**Calculated mean nearest-neighbour distance, net spin moment per atom, density of states near the Fermi level and work function of films that contain nickel**

This table collects our PBEsol results for the mean nearest-neighbour distance, net spin moment per atom, density of states near the Fermi level and work function of 17 films that contain nickel. We run all calculations in VASP.

| crystal | crystal structure | film | mean nearest-neighbour distance (Å) | net moment per atom (μB) | DOS within 0.2 eV of the Fermi level (states/eV per atom) | work function (eV) |
|---|---|---|---|---|---|---|
| CoNi3(100) | I4/mmm | 3.5 Å | 2.352 | 1.0 | 1.5 | 5.027 |
| Tl2NiSnTe4(100) | I-42m | 12.5 Å | 2.743 | 0.2 | 0.8 | 4.752 |
| Fe2Ni3(100) | – | 7 Å, Fe at the surface | 2.395 | 1.5 | 1.1 | 4.401 |
| Ni3Au2(111) | – | 10 Å, Au at the surface | 2.438 | 0.4 | 1.2 | 5.135 |
| FeCoNi(110) | I4mm | 8.7 Å | 2.408 | 1.7 | 1.1 | 4.719 |
| Fe2Ni3As10(001) | – | 9 Å, Fe at the surface | 2.273 | 0.2 | 0.6 | 4.698 |
| FeNi(10-11) | R-3m | 4.3 Å | 2.385 | 1.7 | 1.2 | 4.724 |
| Al3CoNi(010) | Imm2 | 3.6 Å | 2.366 | 0.2 | 0.7 | 4.435 |
| Ni2Rh3(111) | – | 11 Å, Ni at the surface | 2.549 | 0.3 | 1.8 | 4.933 |
| Fe3Ni2(110) | C2/m | 11.3 Å | 2.387 | 1.8 | 1.0 | 4.782 |
| Mn2Fe3Ni5(110) | – | 9 Å, Mn at the surface | 2.445 | 1.9 | 0.9 | 4.459 |
| Fe2NiRu(110) | P4/mmm | 8.4 Å | 2.437 | 1.2 | 1.3 | 4.738 |
| AlCoNiRu(110) | F-43m | 4.1 Å | 2.430 | 0.6 | 1.3 | 4.718 |
| Ni3Pt(111) | Cu3Au type | 4.2 Å | 2.476 | 0.6 | 1.7 | 5.289 |
| CoNi6(100) | C2/m | 5.0 Å | 2.383 | 0.8 | 1.5 | 4.791 |
| Fe2Ni3Ru(110) | P4/mmm | 3.5 Å | 2.374 | 1.2 | 1.3 | 4.823 |
| NiAg(110) | CsCl type | 17.0 Å | 2.568 | 0.1 | 1.3 | 4.822 |

The net spin moment per atom ranges from 0.1 μB for NiAg(110) to 1.9 μB for Mn2Fe3Ni5(110). The net spin moment per atom does not follow the work function in any clear way in this set. We split the table into the 8 crystals that contain iron and the others. The mean net spin moment per atom is 1.4 μB for the first group and 0.5 μB for the second.